For 10 crystals that contain lead we calculated the minimum direct gaps with PBE in Quantum ESPRESSO, and the results are gathered in the table below. The crystal structures used here had been relaxed beforehand with LDA. The mean atomic mass is included for reference and is fixed by the formula, not by any calculation.

```
crystal             minimum direct gap (eV)  mean atomic mass (u)
HgPbTeS (R3m)                          0.40                 141.9
Si5PbN8 (Pm)                           1.79                  32.8
TaAlPb2O6 (P4/mmm)                     1.48                  71.8
CaTi2PbO6 (I-42m)                      1.89                  43.9
ZrSnPb2O6 (P4mm)                       2.68                  72.0
LaNbPb2O6 (Pmm2)                       2.06                  74.2
VInPb2O6 (Amm2)                        2.48                  67.6
HfTiPb2O6 (P4/mmm)                     1.66                  73.7
ZrSnPb2O6 (P4/mmm)                     2.50                  72.0
ZrSnPb2O6 (R3m)                        3.05                  72.0
```

No clear trend links the minimum direct gap to the mean atomic mass in the data shown here. Looking at the minimum direct gap, the values span from 0.40 eV for HgPbTeS to 3.05 eV for ZrSnPb2O6 (R3m). The 3 crystals that contain zirconium have a mean minimum direct gap of 2.74 eV, while the others average 1.68 eV.